Below are the maximum shift of a host atom and gap between filled and empty levels for 7 aluminium vacancies in crystals that contain nitrogen. All values are my own calculations, done with PBEsol in the unnamed code.

```json
[
  {"crystal": "Al2GaN3", "crystal structure": "Cmc2_1", "defect": "Al vacancy (site 1 of 2), cell of 47 atoms", "max. shift of a host atom (Å)": 0.2, "gap between filled and empty levels (eV)": 0.5},
  {"crystal": "Al4GaIn7N12", "crystal structure": "P3m1", "defect": "Al vacancy (site 1 of 2), cell of 23 atoms", "max. shift of a host atom (Å)": 0.4, "gap between filled and empty levels (eV)": 0.0},
  {"crystal": "AlN", "crystal structure": "–", "defect": "Al vacancy, sheet, cell of 31 atoms", "max. shift of a host atom (Å)": 0.1, "gap between filled and empty levels (eV)": 0.0},
  {"crystal": "ScAl3Ga2N6", "crystal structure": "Cm", "defect": "Al vacancy (site 1 of 3), cell of 35 atoms", "max. shift of a host atom (Å)": 0.2, "gap between filled and empty levels (eV)": 0.3},
  {"crystal": "GaAlN2", "crystal structure": "P3m1", "defect": "Al vacancy, cell of 35 atoms", "max. shift of a host atom (Å)": 0.2, "gap between filled and empty levels (eV)": 0.2},
  {"crystal": "ScAl2GaN4", "crystal structure": "Pm", "defect": "Al vacancy (site 2 of 2), cell of 31 atoms", "max. shift of a host atom (Å)": 0.4, "gap between filled and empty levels (eV)": 0.4},
  {"crystal": "ScAlN2", "crystal structure": "Pmmm", "defect": "Al vacancy, +1.6% biaxial strain in the (100) plane, cell of 63 atoms", "max. shift of a host atom (Å)": 0.3, "gap between filled and empty levels (eV)": 0.0}
]
```

The gap between filled and empty levels and the maximum shift of a host atom do not appear to be related in any clear way here.